The table below has 6 crystals of three elements in it. The columns are shear modulus, c-axis lattice thermal conductivity at 300 K and elastic constant C12. None of it is measured. It all comes from PET-MAD-S 1.6+D3(BJ) runs in UPET 0.3.1.

```
crystal,shear modulus (GPa),c-axis lattice thermal conductivity at 300 K (W/(m K)),C12 (GPa)
TiSiC2 (R3m),101,118.4,99.8
AlInO3 (R32),100,9.9,175.7
Ga3In2N5 (I-4m2),83,47.9,59.7
ScInO3 (R32),77,12.9,161.0
AlGa2Sb3 (I-4m2),27,31.1,21.2
MgZnSe2 (P3m1),21,14.2,41.2
```

Which crystal has the highest elastic constant C12? That's AlInO3, at 175.7 GPa. The lowest belongs to AlGa2Sb3, at 21.2 GPa. Now compare the shear modulus with the elastic constant C12. A higher shear modulus mostly comes with a higher elastic constant C12. Here's an exception. The shear modulus of TiSiC2, 101 GPa, is higher than the 100 GPa of AlInO3. Even so, the elastic constant C12 of TiSiC2 is lower: 99.8 GPa, where AlInO3 has 175.7 GPa.